For 20 crystals that contain oxygen, the formation energy and band gap were calculated with PBE in GPAW, and the table gathers the results.

```
crystal    structure  formation energy (eV/atom)  band gap (eV)
PbGeO3           R3c                       -1.27            0.0
MgMn4O8        F-43m                       -1.79            0.0
FeNiO2         Fd-3m                       -0.63            0.0
Ba2ZnOsO6      Fm-3m                       -1.89            0.0
SrCaPb2O6     P4/mmm                       -1.52            0.0
TlNiO3           R3c                       -0.63            0.0
MnIrBi2O6       P4mm                       -0.95            0.0
CaMn2O3         Cmmm                       -1.77            0.0
ZrHfMo2O8       C222                       -2.53            0.0
Ba2ZnTeO6      Fm-3m                       -1.95            0.6
CaTiSO2       P4/mmm                       -2.44            0.9
SrTiAl2O6      P-3m1                       -2.71            0.9
Ag2SO4          Fddd                       -0.82            1.2
Zr2SiGeO8       Pmmm                       -2.60            1.3
YInGe2O7          C2                       -2.09            2.8
MgTi2O5       Cmc2_1                       -2.96            2.8
NaYZr2O6        Amm2                       -3.11            3.5
Sr2ZrHfO6       C2/m                       -3.31            3.8
LuScSi2O7         C2                       -3.12            4.6
Si3CO8          P3m1                       -2.08            5.0
```

Sorting the table by formation energy reveals a broad trend: crystals with a higher formation energy mostly have a smaller band gap. The rule does not hold for every pair. Ag2SO4 has a higher formation energy than ZrHfMo2O8 (-0.82 eV/atom against -2.53 eV/atom), yet a larger band gap (1.2 eV against 0.0 eV). With formation energies of -2.09 eV/atom and -2.08 eV/atom, YInGe2O7 and Si3CO8 are almost level in formation energy, but not in band gap, where they reach 2.8 eV and 5.0 eV.